Using r2SCAN in the unnamed plane-wave code, we calculated the mean nearest-neighbour distance and density of 6 crystals of space group P2_1/c that contain fluorine, which the table below summarizes.

```
crystal  mean nearest-neighbour distance (Å)  density (g/cm³)
LiAgF4                                 1.907            4.096
LiCoF4                                 1.897            3.687
Na2CuF4                                2.012            3.666
RbCOF3                                 1.595            3.046
RbSeCF3                                1.726            2.981
Na2PdF4                                2.059            3.974
```

The mean nearest-neighbour distance mostly increases together with the density. LiAgF4 departs from this trend. Its density is higher than that of Na2CuF4 (4.096 g/cm³ against 3.666 g/cm³), yet its mean nearest-neighbour distance is smaller (1.907 Å against 2.012 Å). The density is highest for LiAgF4 (4.096 g/cm³) and lowest for RbSeCF3 (2.981 g/cm³).